For this table I ran the unnamed code with r2SCAN+SOC on 9 films with (11-20) faces and took their minimum direct gap, ionisation energy and electron affinity from the output. I should mention that the geometries were relaxed beforehand with r2SCAN.

| crystal | crystal structure | film | minimum direct gap (eV) | ionisation energy (eV) | electron affinity (eV) |
|---|---|---|---|---|---|
| SrCuAs(11-20) | P6_3/mmc | 4.2 Å | 1.11 | 3.54 | 2.456 |
| BaHfAs2(11-20) | R-3m | 4.0 Å | 1.31 | 3.99 | 2.678 |
| Ge3Sn(11-20) | P3m1 | 8.3 Å, H-capped | 1.45 | 4.70 | 3.376 |
| Sr2Au2AsP(11-20) | P-6m2 | 11.0 Å | 0.21 | 3.80 | 3.607 |
| InCdSbS(11-20) | R3m | 8.8 Å | 1.45 | 5.27 | 3.823 |
| InP(11-20) | wurtzite | 10.4 Å | 1.65 | 5.51 | 3.860 |
| CuSiAsS(11-20) | R3m | 3.8 Å | 1.47 | 5.49 | 4.033 |
| CuGeAsSe(11-20) | R3m | 3.9 Å | 1.13 | 5.32 | 4.214 |
| HgGeS(11-20) | P3m1 | 5.3 Å | 1.35 | 5.56 | 4.305 |

I get the largest minimum direct gap for InP(11-20) (1.65 eV) and the smallest minimum direct gap for Sr2Au2AsP(11-20) (0.21 eV). Where the minimum direct gap is larger, the ionisation energy is mostly higher as well. Compare Ge3Sn(11-20) with CuGeAsSe(11-20). The minimum direct gap of Ge3Sn(11-20) is 1.45 eV, that of CuGeAsSe(11-20) 1.13 eV, but the ionisation energy of Ge3Sn(11-20), 4.70 eV, is lower than that of CuGeAsSe(11-20), 5.32 eV.